Table of distance to the site's neighbours and change in volume per atom for point defects in crystals that contain phosphorus

This table holds distance to the site's neighbours and change in volume per atom for 11 point defects in crystals that contain phosphorus. The values come from PBEsol calculations in VASP.

| crystal | crystal structure | defect | mean distance to neighbours (Å) | change in volume (%) |
|---|---|---|---|---|
| AlGa3P4 | P-42m | 16.7% Si, +2.4% biaxial strain in the (001) plane | 2.3255 | -1.50 |
| Al3Ga2AsP4 | R3m | Zn-doped, cell of 30 atoms | 2.3520 | -0.40 |
| AlInP2 | R3m | Zn-doped, cell of 28 atoms | 2.3872 | -0.49 |
| AlGa7As5P3 | Pm | 14.3% Si | 2.3984 | -0.19 |
| GaAlP2 | P3m1 | S-doped, cell of 36 atoms | 2.4347 | 0.16 |
| In3AsPN | P3m1 | 25% O | 2.5347 | 2.97 |
| AlGaIn2P4 | P-4m2 | 25% Sn | 2.5479 | 0.65 |
| Al2InAsP2 | Imm2 | Cd-doped, cell of 30 atoms | 2.5733 | -0.35 |
| Al4In2As5P | P3m1 | Si-doped, cell of 36 atoms | 2.6506 | -0.10 |
| CdSnP2 | I-42d | Bi-doped, cell of 32 atoms | 2.6798 | 1.42 |
| In5AsP4 | R3m | 25% Sn | 2.8236 | 6.09 |

Distance to the site's neighbours and change in volume per atom mostly rise together here. Cd-doped Al2InAsP2 runs against this: its distance to the site's neighbours is larger than that of S-doped GaAlP2 (2.5733 Å against 2.4347 Å), but its change in volume per atom is smaller (-0.35 % against 0.16 %). The largest change in volume per atom belongs to In5AsP4 with 25% Sn, the smallest to AlGa3P4 with 16.7% Si.